For 10 crystals of two elements, the table gives the volume per atom and density. These are calculated values, obtained with BLYP in SIESTA. The mean atomic mass column is derived from the formula and is not a computed property.

| crystal | structure | volume per atom (Å³) | density (g/cm³) | mean atomic mass (u) |
|---|---|---|---|---|
| CdSe | wurtzite | 31.6 | 5.02 | 95.69 |
| PbS | rock salt | 29.4 | 6.76 | 119.63 |
| TiAu | CsCl type | 18.3 | 11.13 | 122.42 |
| MgO | rock salt | 9.9 | 3.36 | 20.15 |
| HgS | zinc blende | 29.2 | 6.60 | 116.33 |
| PbSe | rock salt | 33.0 | 7.20 | 143.09 |
| VO2 | rutile | 10.3 | 4.45 | 27.65 |
| AlN | wurtzite | 11.0 | 3.10 | 20.49 |
| MgO2 | Pa-3 | 10.3 | 3.04 | 18.77 |
| NiO | rock salt | 9.8 | 6.30 | 37.35 |

By and large, the volume per atom and the mean atomic mass rise together here: where the volume per atom is larger, the mean atomic mass is usually higher too. A case that breaks the pattern is CdSe. Its volume per atom of 31.6 Å³ is larger than the 18.3 Å³ of TiAu, and yet its mean atomic mass, at 95.69 u, is lower than the 122.42 u of TiAu. The 4 crystals that contain oxygen have a mean volume per atom of 10.1 Å³. The others average 25.4 Å³. At 33.0 Å³, PbSe tops the table in volume per atom, while NiO sits at the bottom with 9.8 Å³.